The table below lists the maximum gap near the Fermi level, distance to the site's neighbours and maximum atomic spin moment of 6 point defects in crystals that contain oxygen, calculated with r2SCAN in the unnamed plane-wave code.

| crystal | crystal structure | defect | max. gap near the Fermi level (eV) | mean distance to neighbours (Å) | max. spin moment of an atom (μB) |
|---|---|---|---|---|---|
| NbAlO4 | C2/m | P-doped, cell of 48 atoms | 1.356 | 2.276 | 0.424 |
| ZnWO4 | P2/c | 6.25% N | 1.363 | 2.048 | 0.628 |
| Ta2O5 | C2/c | 12.5% Ir | 1.576 | 1.959 | 0.892 |
| ZnCr2O4 | I4_1/amd | F-doped, cell of 28 atoms | 1.619 | 2.148 | 2.685 |
| SnSiO4 | I-4 | Ag-doped, cell of 30 atoms | 1.928 | 1.950 | 0.173 |
| SiO2 | P4_12_12 | H-doped, cell of 48 atoms | 3.169 | 1.902 | 0.144 |

At one end of the maximum gap near the Fermi level range stands H-doped SiO2 with 3.169 eV. At the other end stands P-doped NbAlO4 with 1.356 eV. Crystals with a larger distance to the site's neighbours tend to have a smaller maximum gap near the Fermi level. An exception: F-doped ZnCr2O4 has a larger distance to the site's neighbours than ZnWO4 with 6.25% N (2.148 Å and 2.048 Å), but the maximum gap near the Fermi level of F-doped ZnCr2O4, 1.619 eV, is larger than that of ZnWO4 with 6.25% N, 1.363 eV.